We consider here 12 crystals that contain sodium, whose band gaps were computed with r2SCAN+D3(BJ) in VASP 6.6.1 and are listed in the table that follows. Structural relaxation had been carried out in advance with PBEsol. The mean atomic mass requires no calculation, being determined by the composition.

\begin{tabular}{lrr}
\hline
crystal & mean atomic mass (u) & band gap (eV) \\
\hline
Na5LiBr2Cl4 (C2) & 35 & 5.478 \\
Na3BrCl2 (Immm) & 37 & 5.373 \\
Cs2NaGaCl6 (R-3m) & 57 & 3.897 \\
NaLiGa2S4 (I-4) & 37 & 3.381 \\
K2Na2I2O (I4/mmm) & 56 & 1.982 \\
NaSnN (P6\_3mc) & 52 & 1.520 \\
NaInSe2 (R-3m) & 74 & 1.513 \\
Na3SbAs2Cl2 (Fmm2) & 51 & 0.000 \\
Na3Ag2 (P4/mmm) & 57 & 0.000 \\
Ba3NaN (P6\_3/mmc) & 90 & 0.000 \\
Na3SbAs2I2 (Fmm2) & 74 & 0.000 \\
Na3SbAs2Br2 (Fmm2) & 63 & 0.000 \\
\hline
\end{tabular}

- Those crystals that contain chlorine, 4 in number, average 3.687 eV in band gap, whereas the rest average 1.049 eV.
- In most cases, the crystal with the larger band gap of a given pair is the one with the lower mean atomic mass.
- The tendency does not hold for Cs2NaGaCl6 and Na3SbAs2Cl2. Although the band gap of Cs2NaGaCl6 is larger (3.897 eV as against 0.000 eV), its mean atomic mass of 57 u is higher than the 51 u of Na3SbAs2Cl2.